# Debye temperature, elastic constant C12 and elastic constant C13 of crystals that contain strontium

Calculated values of Debye temperature, elastic constant C12 and elastic constant C13 are reported here for 8 crystals that contain strontium. They were obtained with SIESTA 5.4.2 at the WC level. We note that the mean atomic mass follows from the composition and was not computed.

| crystal | structure | mean atomic mass (u) | elastic Debye temperature (K) | C12 (GPa) | C13 (GPa) |
|---|---|---|---|---|---|
| SrTe2 | I4/mcm | 114 | 194 | 42.7 | 22 |
| Sr2AsBr | R-3m | 83 | 222 | 19.6 | 22 |
| SrSe2 | I4/mcm | 82 | 251 | 53.4 | 25 |
| SrS2 | I4/mcm | 51 | 341 | 58.5 | 28 |
| SrSb2O6 | P-31m | 47 | 392 | 108.2 | 56 |
| SrO | NiAs type | 52 | 409 | 73.5 | 34 |
| Sr2ZrPbO6 | P4/mmm | 57 | 469 | 116.2 | 67 |
| SrLi4N2 | I4_1/amd | 20 | 496 | 14.1 | 26 |

As a rule, though not in every case, the elastic constant C13 is higher for crystals whose elastic constant C12 is higher. SrTe2 and SrLi4N2 provide a counterexample. The elastic constant C12 of SrTe2 is higher (42.7 GPa against 14.1 GPa), but the elastic constant C13 of SrTe2 is lower (22 GPa against 26 GPa).